### Volume per atom and density for crystals of three elements

This table collects calculated volume per atom and density for 19 crystals of three elements, obtained with LAK as implemented in VASP 6.6.1.

```
crystal,volume per atom (Å³),density (g/cm³)
Ta5NbSb2 (P-4m2),19.059,13.5
Ta2PC (P6_3/mmc),13.785,12.2
Hf3TiO8 (I-42m),11.060,8.9
HgPbSe2 (R-3m),28.443,8.3
Cr3GaN (Pm-3m),11.357,7.0
GaAuTe2 (I-42d),31.871,6.8
InHO2 (Pa-3),9.681,6.3
NbBiO4 (I4_1/amd),16.187,6.3
BaTiO3 (Amm2),13.471,5.7
TiVN2 (R-3m),9.333,5.6
LiCuAg (Imma),17.581,5.6
CoPdSi4 (P4/mmm),14.309,5.4
YAlO3 (R-3c),10.278,5.3
TiGeO4 (Cmmm),10.166,5.0
ThK2F6 (P-62m),15.702,5.0
CaZrO3 (cubic perovskite),14.182,4.2
Al3SbN2 (P3m1),16.568,3.9
Ca3SbN (Pm-3m),23.296,3.6
Li4Cl3F (Pm-3m),14.816,2.1
```

No clear connection between density and volume per atom appears in these data. Density equals the mean atomic mass divided by the volume per atom. With mass in u and volume in Å³, multiplying by 1.6605 gives g/cm³. The volume per atom ranges from 9.333 Å³ for TiVN2 to 31.871 Å³ for GaAuTe2.